### Point defects in crystals that contain tin: outward shift of the neighbours and maximum shift of a host atom

Listed here are 8 point defects in crystals that contain tin with their outward shift of the neighbours and maximum shift of a host atom, as calculated with PET-OMat-S+D3(BJ) in UPET 0.3.1.

| crystal | crystal structure | defect | mean outward shift of neighbours (Å) | max. shift of a host atom (Å) |
|---|---|---|---|---|
| CdCu2SnSe4 | I-42m | Se-on-Cu antisite, cell of 32 atoms | 0.25 | 1.34 |
| GeSnO4 | Pmn2_1 | Ge vacancy, cell of 23 atoms | 0.12 | 0.30 |
| HfSnS4 | P-3m1 | Hf-on-Sn antisite, cell of 24 atoms | -0.02 | 0.02 |
| Si2SnO6 | C2 | Sn vacancy, cell of 35 atoms | -0.01 | 0.22 |
| TiSnSeS3 | P3m1 | Ti-on-Sn antisite, +1.6% biaxial strain in the (0001) plane, cell of 24 atoms | -0.10 | 0.10 |
| SnSeS | P3m1 | Se-on-S antisite (site 4 of 4), cell of 36 atoms | 0.04 | 0.04 |
| Sn4SeS7 | Pm | Se-on-S antisite (site 7 of 7), cell of 24 atoms | 0.02 | 0.03 |
| PtSnS4 | P2/m | S vacancy (next to 1 Pt and 2 Sn), cell of 23 atoms | 0.04 | 0.72 |

I find the largest outward shift of the neighbours for the Se-on-Cu antisite in CdCu2SnSe4 and the smallest for the Ti-on-Sn antisite in TiSnSeS3, at 0.25 Å and -0.10 Å respectively. I see a general tendency for the outward shift of the neighbours to be larger in crystals whose maximum shift of a host atom is larger. The Sn vacancy in Si2SnO6 has a larger maximum shift of a host atom than the Se-on-S antisite in SnSeS (0.22 Å against 0.04 Å), yet its outward shift of the neighbours is smaller: -0.01 Å against 0.04 Å. A mean outward shift of the neighbours of 0.00 Å for the 5 crystals that contain sulfur stands against a mean of 0.12 Å for all others.